This page gives calculated bulk modulus, formation energy and lattice parameter a for 10 crystals with the half-Heusler structure. The calculations were done in Quantum ESPRESSO 7.5 at the PBEsol level.

| crystal | bulk modulus (GPa) | formation energy (eV/atom) | a (Å) |
|---|---|---|---|
| NbRhPb | 160.3 | -0.145 | 6.2163 |
| HfGaAu | 136.8 | -0.525 | 6.1912 |
| BaHF | 45.5 | -2.207 | 6.1892 |
| TaIrSn | 199.7 | -0.510 | 6.1623 |
| TaAlPt | 188.5 | -0.654 | 6.0098 |
| TaIrGe | 216.9 | -0.590 | 5.9589 |
| TaRuAs | 208.2 | -0.422 | 5.9077 |
| TaIrSi | 228.9 | -0.718 | 5.8947 |
| AlCuGe | 93.3 | 0.072 | 5.8178 |
| VCoSi | 209.6 | -0.594 | 5.3605 |

AlCuGe comes out with the highest formation energy, at 0.072 eV/atom, while BaHF has the lowest formation energy, at -2.207 eV/atom. Sorting by formation energy does not bring the bulk modulus into any recognisable order. Replacing one element by the next one down its group raises the formation energy each time (TaIrSi -0.718 eV/atom, TaIrGe -0.590 eV/atom, TaIrSn -0.510 eV/atom).